For this report I calculated the volume per atom and density of 10 crystals of space group Fm-3m that contain tungsten, using PBEsol in GPAW 26.7.0, and the results are gathered in the table below. Unlike the other columns, the mean atomic mass comes straight from the formula rather than from the calculations.

| crystal | mean atomic mass (u) | volume per atom (Å³) | density (g/cm³) |
|---|---|---|---|
| AuW3 | 187.12 | 16.12 | 19.3 |
| CuW3 | 153.77 | 14.84 | 17.2 |
| ReWPb2O6 | 88.04 | 12.51 | 11.7 |
| K2AgWF6 | 48.39 | 17.46 | 4.6 |
| Sr2ZnWO6 | 52.05 | 12.46 | 6.9 |
| RbW2O6 | 61.02 | 12.99 | 7.8 |
| Au3W | 193.69 | 16.78 | 19.2 |
| K2CuWF6 | 43.96 | 15.00 | 4.9 |
| Sr2ReWO6 | 64.13 | 12.34 | 8.6 |
| K2AuWF6 | 57.30 | 23.97 | 4.0 |

The density and the volume per atom do not appear to be related in any obvious way here. Density is related to the other two quantities simply: it is the mean atomic mass over the volume per atom. Taking the mass in u and the volume in Å³, a factor of 1.6605 converts the ratio to g/cm³. Taking the 3 crystals that contain gold on their own gives a mean volume per atom of 18.96 Å³, while the rest of the table averages 13.94 Å³. The volume per atom increases steadily along the series K2CuWF6 15.00 Å³, K2AgWF6 17.46 Å³, K2AuWF6 23.97 Å³, in which a single element is swapped for the one below it in the periodic table. Of the crystals in the table, K2AuWF6 has the largest volume per atom (23.97 Å³) and Sr2ReWO6 has the smallest volume per atom (12.34 Å³).